The table below lists 7 point defects in crystals that contain germanium with their distance to the site's neighbours and change in volume per atom. All of these values come from PET-OMat-S calculations run in UPET.

\begin{tabular}{lrrrr}
\hline
crystal & crystal structure & defect & mean distance to neighbours (Å) & change in volume (\%) \\
\hline
SiGe & P3m1 & C-doped, cell of 36 atoms & 2.01 & -3.895 \\
Zr3GeO8 & I-42m & Ta-doped, cell of 24 atoms & 1.94 & -1.231 \\
GeTe & R3m & Nb-doped, cell of 54 atoms & 2.93 & -0.793 \\
Co4SiGe3 & R3 & 6.25\% Fe, −1\% biaxial strain in the (0001) plane & 2.60 & -0.050 \\
Si7Ge3 & R3m & Al-doped, cell of 30 atoms & 2.44 & 0.683 \\
Si2GeN4 & Pm & 6.25\% C & 1.81 & 1.239 \\
Si3GeO8 & Immm & Bi-doped, cell of 36 atoms & 2.11 & 7.151 \\
\hline
\end{tabular}

Sorting by distance to the site's neighbours tells you little about the change in volume per atom. The two don't follow each other in any obvious way in this set. The distance to the site's neighbours spans from 1.81 Å for Si2GeN4 with 6.25% C up to 2.93 Å for Nb-doped GeTe.